**Longitudinal speed of sound, elastic constant C13 and Young's modulus of crystals that contain chlorine**

Below are the longitudinal speed of sound, elastic constant C13 and Young's modulus of 14 crystals that contain chlorine. Each value comes from a SevenNet-l3i5 calculation carried out in SevenNet.

| crystal | structure | longitudinal speed of sound (km/s) | C13 (GPa) | Young's modulus (GPa) |
|---|---|---|---|---|
| CsRbClF | P4mm | 2.3 | 6.31 | 10 |
| Cs2CdCl4 | I4/mmm | 2.5 | 9.66 | 12 |
| CsPbBrCl2 | P4/mmm | 2.7 | 6.98 | 22 |
| Cs2LiLuCl6 | R-3m | 2.7 | 9.66 | 20 |
| Ag2ClF | P4/mmm | 3.0 | 42.56 | 12 |
| K5Br4Cl | I4/mmm | 3.1 | 6.07 | 18 |
| CdPtCl6 | R-3 | 3.1 | 22.40 | 30 |
| CuAgCl2 | P4/mmm | 3.5 | 47.80 | 20 |
| KCuCl2 | P4/mmm | 3.8 | 12.25 | 32 |
| CuCl | wurtzite | 3.9 | 41.04 | 28 |
| Li5Br4Cl | I4/mmm | 3.9 | 19.54 | 40 |
| Na2HCl | R-3m | 4.7 | 12.78 | 31 |
| Mg4AsCl5 | P-62m | 4.9 | 18.35 | 33 |
| KBe2BCl2O3 | R32 | 6.6 | 17.37 | 74 |

The Young's modulus ranges from 10 GPa for CsRbClF up to 74 GPa for KBe2BCl2O3. The Young's modulus and the longitudinal speed of sound largely go together: a higher Young's modulus usually comes with a higher longitudinal speed of sound.

Not every pair fits, however. Compared with K5Br4Cl, CsPbBrCl2 has the higher Young's modulus, 22 GPa against 18 GPa, and still its longitudinal speed of sound of 2.7 km/s is lower than the 3.1 km/s of K5Br4Cl. A mean Young's modulus of 41 GPa belongs to the 3 crystals that contain potassium, and one of 23 GPa to all the others.

Calculations of this kind do not tell us whether all of these crystals can actually be made, and some of them exist only on paper.